## Computed minimum direct gap and mean nearest-neighbour distance of sheets that contain cadmium

Below are the minimum direct gap and mean nearest-neighbour distance of 15 sheets that contain cadmium, all calculated with rev-vdW-DF2 using VASP 6.6.1.

| crystal | form | minimum direct gap (eV) | mean nearest-neighbour distance (Å) |
|---|---|---|---|
| CdCl2 | 2 layers | 3.61 | 2.656 |
| Cd3Br4Cl2 | single layer | 3.35 | 2.725 |
| CdMoTeO6 | single layer | 3.27 | 1.878 |
| CdBr2 | turned 180°, Br over Br | 2.94 | 2.802 |
| CdI2 | 3 layers | 2.40 | 3.011 |
| CdSnI3Br | single layer | 2.26 | 2.964 |
| CdSnP2S6 | 2 layers | 1.72 | 2.199 |
| CdPb3O4 | 2 layers | 1.58 | 2.305 |
| CdSn5O6 | single layer | 1.46 | 2.186 |
| CdPSe3 | 2 layers | 1.39 | 2.340 |
| CdPbO2 | 4 layers | 1.39 | 2.260 |
| CdSnSeS | 2 layers | 0.74 | 2.618 |
| CdPTe3 | single layer | 0.71 | 2.543 |
| CdSnS2 | 2 layers | 0.68 | 2.560 |
| CdGeSe2 | single layer | 0.26 | 2.606 |

The mean nearest-neighbour distance does not follow the minimum direct gap in any clear way here. The minimum direct gap is largest for CdCl2 (3.61 eV) and smallest for CdGeSe2 (0.26 eV). I split the table into the 3 crystals that contain selenium and the others. The mean minimum direct gap is 0.80 eV in the first group and 2.11 eV in the second.